### Formation energy and effective hole mass of crystals that contain gallium

The table below lists the formation energy and effective hole mass of 7 crystals that contain gallium. All values were calculated with PBE in VASP.

```
crystal           formation energy (eV/atom)  hole mass (mₑ)
Al3Ga2CuO8 (P1)                      -2.2109           5.990
La2AlGaSe6 (R3)                      -1.2179           0.841
NaGaSe2 (I4/mcm)                     -0.8357           0.638
Sc3Ga2N5 (R-3m)                      -1.1173           0.496
Sc3Al3Ga2N8 (Cm)                     -1.0928           0.471
GaInCdSe4 (I-4)                      -0.6009           0.294
Ga4As3P (I-42m)                      -0.3635           0.080
```

The effective hole mass ranges from 0.080 mₑ for Ga4As3P to 5.990 mₑ for Al3Ga2CuO8. The table shows a tendency for the effective hole mass to decrease as the formation energy increases. The tendency does not hold for NaGaSe2 and Sc3Ga2N5: NaGaSe2 has the higher formation energy, -0.8357 eV/atom against -1.1173 eV/atom, but a larger effective hole mass, 0.638 mₑ against 0.496 mₑ. The mean effective hole mass is 2.434 mₑ for the 3 crystals that contain aluminium. It is 0.377 mₑ for all other crystals in the table.